**Calculated maximum atomic spin moment and density of states near the Fermi level of point defects in crystals that contain cobalt**

The table lists the maximum atomic spin moment and density of states near the Fermi level of 9 point defects in crystals that contain cobalt, calculated with r2SCAN in VASP. All structures had been relaxed with PBEsol prior to the calculations reported here.

```
crystal	crystal structure	defect	max. spin moment of an atom (μB)	DOS within 0.4 eV of the Fermi level (states/eV per atom)
Co	hcp	2.78% Ge	1.79	0.815
Co3W	P6_3/mmc	Zn-doped, cell of 24 atoms	0.80	0.643
AlCo	NiAs type	25% In	1.37	0.582
CoNiPt	P3m1	Ni vacancy, cell of 26 atoms	2.07	0.949
Co2Cu	P-3m1	Zn-doped, cell of 27 atoms	1.81	0.666
Co3Ir2	P-6m2	25% Ni	2.04	0.887
CoSi	CsCl type	3.12% In	0.95	0.534
CoNiCu	P3m1	25% Li	1.94	0.846
TiAlCoPt	Pmmm	25% Ni	1.41	0.460
```

- Of all entries, the largest maximum atomic spin moment belongs to the Ni vacancy in CoNiPt (2.07 μB) and the smallest maximum atomic spin moment to Zn-doped Co3W (0.80 μB).
- A higher density of states near the Fermi level tends to go with a larger maximum atomic spin moment, although not in every case.
- Zn-doped Co3W has a higher density of states near the Fermi level than TiAlCoPt with 25% Ni (0.643 states/eV per atom against 0.460 states/eV per atom), yet its maximum atomic spin moment is smaller, at 0.80 μB against 1.41 μB.